# Crystals that contain titanium: density of states near the Fermi level, degree of spin polarisation near the Fermi level and net spin moment per atom

Below are calculated density of states near the Fermi level, degree of spin polarisation near the Fermi level and net spin moment per atom for 7 crystals that contain titanium. Method: r2SCAN, program: VASP 6.6.1. Before these calculations, the structures had been relaxed with PBE. Mean atomic mass is listed for reference. It follows from the formula.

```json
[
  {"crystal": "PrTiSO2 (P4/mmm)", "DOS within 0.2 eV of the Fermi level (states/eV per atom)": 0.8, "mean atomic mass (u)": 50.6, "degree of spin polarisation (%)": 66.05, "net moment per atom (μB)": 0.488},
  {"crystal": "TiCo (CsCl type)", "DOS within 0.2 eV of the Fermi level (states/eV per atom)": 0.6, "mean atomic mass (u)": 53.4, "degree of spin polarisation (%)": 65.93, "net moment per atom (μB)": 0.444},
  {"crystal": "La2TiMnO6 (P4/mmm)", "DOS within 0.2 eV of the Fermi level (states/eV per atom)": 0.3, "mean atomic mass (u)": 47.7, "degree of spin polarisation (%)": 23.39, "net moment per atom (μB)": 0.381},
  {"crystal": "CaTiBePb2 (P4/nmm)", "DOS within 0.2 eV of the Fermi level (states/eV per atom)": 0.3, "mean atomic mass (u)": 102.3, "degree of spin polarisation (%)": 15.89, "net moment per atom (μB)": 0.359},
  {"crystal": "La2TiVO6 (P4/mmm)", "DOS within 0.2 eV of the Fermi level (states/eV per atom)": 0.4, "mean atomic mass (u)": 47.3, "degree of spin polarisation (%)": 28.82, "net moment per atom (μB)": 0.216},
  {"crystal": "ZrTi2TaVN5 (Imm2)", "DOS within 0.2 eV of the Fermi level (states/eV per atom)": 0.4, "mean atomic mass (u)": 48.9, "degree of spin polarisation (%)": 14.76, "net moment per atom (μB)": 0.172},
  {"crystal": "TiCoCuPt (P4mm)", "DOS within 0.2 eV of the Fermi level (states/eV per atom)": 0.3, "mean atomic mass (u)": 91.4, "degree of spin polarisation (%)": 3.65, "net moment per atom (μB)": 0.162}
]
```

There is a rough trend. A larger net spin moment per atom usually comes with a higher degree of spin polarisation near the Fermi level. This does not hold for La2TiMnO6 and La2TiVO6, though: the net spin moment per atom of La2TiMnO6 is larger (0.381 μB compared with 0.216 μB), yet its degree of spin polarisation near the Fermi level is lower than that of La2TiVO6 (23.39 % compared with 28.82 %). The largest net spin moment per atom belongs to PrTiSO2 (0.488 μB), the smallest to TiCoCuPt (0.162 μB).